The table lists the elastic constant C44 and Young's modulus of 11 crystals of four elements, calculated with PET-OMat-S in UPET 0.3.1.

```
crystal,C44 (GPa),Young's modulus (GPa)
TaNbWC3 (I4mm),130.91,429
Al3GaB2Sb6 (P31m),29.04,82
Ti3Al3RhRu5 (P4mm),89.23,258
Fe6Si2GeSn3 (P-6m2),51.94,156
Al2Ga2Sb3As (R3m),26.54,76
Al3GaIn2P6 (P3m1),34.20,101
InB4PN4 (R3m),4.96,121
TaVWC2 (R3m),132.45,352
Y3Al2InN6 (P31m),48.06,120
Al3NiIrRu (P3m1),76.57,232
Al3GaIn2As6 (P3m1),27.90,82
```

TaNbWC3 has the highest Young's modulus in the table, 429 GPa, and Al2Ga2Sb3As has the lowest, 76 GPa. As a tendency, the Young's modulus increases with the elastic constant C44, so crystals with a higher elastic constant C44 mostly show a higher Young's modulus.

Al3GaB2Sb6 and InB4PN4 break the pattern. The elastic constant C44 is 29.04 GPa for Al3GaB2Sb6 and 4.96 GPa for InB4PN4, yet the Young's modulus of Al3GaB2Sb6, 82 GPa, is lower than the 121 GPa of InB4PN4. On average, the Young's modulus is 85 GPa for the 4 crystals that contain gallium and 238 GPa for the rest.